# Calculated maximum gap near the Fermi level and change in volume per atom for point defects in crystals that contain sulfur

Here are 8 point defects in crystals that contain sulfur together with their maximum gap near the Fermi level and change in volume per atom. These values are calculated, not measured: the method is r2SCAN+D3(BJ), and the program is the unnamed code.

```
crystal,crystal structure,defect,max. gap near the Fermi level (eV),change in volume (%)
Sb2AsS2,C2/m,"Pb-doped, cell of 30 atoms",0.238,2.005
WS2,P6_3/mmc,"Lu-doped, cell of 24 atoms",0.345,3.337
HfS2,CdI2 type,12.5% Ge,0.352,-2.692
Bi2Te2S,R-3m,"As-doped, cell of 35 atoms",0.490,-1.921
Zr2Sn2SeS7,P3m1,14.3% Br,0.497,0.898
Ga8Se5S3,P3m1,"Ge-doped, cell of 48 atoms",0.683,0.425
MoS2,P6_3/mmc,"Se-doped, cell of 24 atoms",0.982,0.973
Sb2S3,Pnma,"Br-doped, cell of 40 atoms",1.171,1.488
```

In this set of crystals, knowing the maximum gap near the Fermi level tells us little about the change in volume per atom. As-doped Bi2Te2S and Zr2Sn2SeS7 with 14.3% Br have almost equal maximum gap near the Fermi level, 0.490 eV and 0.497 eV. Their change in volume per atom, however, is quite different, −1.921 % for As-doped Bi2Te2S and 0.898 % for Zr2Sn2SeS7 with 14.3% Br.